Table contents: change in volume per atom and distance to the site's neighbours of 9 point defects in crystals that contain arsenic, from GFN1-xTB calculations performed with tblite.

```
crystal,crystal structure,defect,change in volume (%),mean distance to neighbours (Å)
AlAs,Cmc2_1,"Hg-doped, −1% biaxial strain in the (10-10) plane, cell of 32 atoms",0.94,2.695
Al3Ga3SbAs3P2,P31m,"Si-doped, cell of 36 atoms",-0.39,2.378
Ga5SbAs4,R3m,"Zn-doped, cell of 30 atoms",0.03,2.588
AlGa2As2P,Imm2,"10% Pb, −1% biaxial strain in the (010) plane",2.15,2.750
Al5GaAs6,P3m1,20% Si,0.39,2.378
Ga3As2P,Cm,"N-doped, cell of 36 atoms",-2.77,2.190
Al2In2AsP3,Pm,"Te-doped, cell of 32 atoms",1.44,2.797
Al4GaAs5,Cm,12.5% Cd,2.74,2.823
Ga3In2As5,R3m,"Pb-doped, cell of 30 atoms",1.79,2.743
```

In most cases the change in volume per atom is larger where the distance to the site's neighbours is larger. Compared with Al5GaAs6 with 20% Si, Zn-doped Ga5SbAs4 has a larger distance to the site's neighbours (2.588 Å against 2.378 Å), while its change in volume per atom is smaller (0.03 % against 0.39 %). The largest distance to the site's neighbours is found for Al4GaAs5 with 12.5% Cd, the smallest distance to the site's neighbours for N-doped Ga3As2P.